For 10 crystals of space group P3m1, the volume per atom, formation energy and maximum zone-centre phonon frequency without LO shift were calculated with SevenNet-0 in SevenNet. The results are listed in the table below.

```
crystal      volume per atom (Å³)  formation energy (eV/atom)  max. phonon at Γ, no LO shift (cm⁻¹)
CrW2MoN4                    10.01                       -0.39                                   639
NbVCN                       10.42                       -0.55                                   593
NbW2CN2                     10.77                       -0.26                                   954
TiNbCN                      10.81                       -0.82                                   608
Al4GaInN6                   11.69                       -0.98                                   777
KLiSO                       21.72                       -0.99                                   814
SiGe                        21.87                       -0.01                                   368
Mn5HgSe2S4                  24.46                       -0.41                                   276
BeCd3Te2Se2                 29.44                       -0.44                                   458
AlGaInSb3                   32.20                       -0.14                                   276
```

- Sorted by maximum zone-centre phonon frequency without LO shift, the crystals fall roughly into the reverse order by volume per atom. A higher maximum zone-centre phonon frequency without LO shift usually comes with a smaller volume per atom.
- The tendency does not hold for KLiSO and NbVCN. The maximum zone-centre phonon frequency without LO shift of KLiSO, 814 cm⁻¹, is higher than that of NbVCN, 593 cm⁻¹, but its volume per atom, 21.72 Å³, is larger than the 10.42 Å³ of NbVCN.
- A further case is given by NbW2CN2, whose maximum zone-centre phonon frequency without LO shift is 954 cm⁻¹ and thus higher than that of CrW2MoN4 (639 cm⁻¹). Its volume per atom, however, is larger: 10.77 Å³ for NbW2CN2 against 10.01 Å³ for CrW2MoN4.
- Among the 5 crystals that contain nitrogen, the maximum zone-centre phonon frequency without LO shift averages 714 cm⁻¹, and among the others it averages 438 cm⁻¹.